Table of formation energy, density and volume per atom for crystals that contain magnesium

The table below lists formation energy, density and volume per atom for 13 crystals that contain magnesium, calculated with SevenNet-0+D3(BJ) in SevenNet. Mean atomic mass is taken from the formula and is not an output of the calculations.

```
crystal	structure	formation energy (eV/atom)	density (g/cm³)	volume per atom (Å³)	mean atomic mass (u)
MgSiO3	Pnma	-2.77	4.10	8.13	20
MgSiO3	R3c	-2.75	3.98	8.39	20
Mg4ZnCdO6	P-3m1	-2.31	5.09	10.08	31
MgSiN2	Pna2_1	-1.35	3.15	10.59	20
Mg2HfGeO6	R3	-2.75	6.17	10.66	40
MgHf2ZnO6	R3	-2.99	7.81	11.54	54
MgO	wurtzite	-2.73	2.81	11.89	20
MgZn2O3	Cmc2_1	-1.90	4.65	12.08	34
Mg2Zn3Cd2O7	R3m	-1.67	5.19	13.28	42
MgZnSn2O4	P4mm	-1.57	5.81	13.98	49
Mg2ZnCd2HgO6	Cm	-1.52	6.13	14.34	53
MgZnCd4O6	C2	-1.38	5.86	15.00	53
Mg4TeSeS2	P3m1	-1.23	2.98	25.59	46
```

Values of volume per atom range from 8.13 Å³ for MgSiO3 (Pnma) to 25.59 Å³ for Mg4TeSeS2. Volume per atom generally follows mean atomic mass: crystals whose mean atomic mass is higher mostly have a larger volume per atom.

The tendency does not hold for MgHf2ZnO6 and Mg4TeSeS2. With mean atomic mass values of 54 u and 46 u, the volume per atom of MgHf2ZnO6 is smaller: 11.54 Å³ against 25.59 Å³. Another exception: Mg4ZnCdO6 has a higher mean atomic mass than MgO (31 u versus 20 u), while its volume per atom is smaller (10.08 Å³ versus 11.89 Å³). Mean volume per atom is 9.04 Å³ for the 3 crystals that contain silicon and 13.84 Å³ for the rest.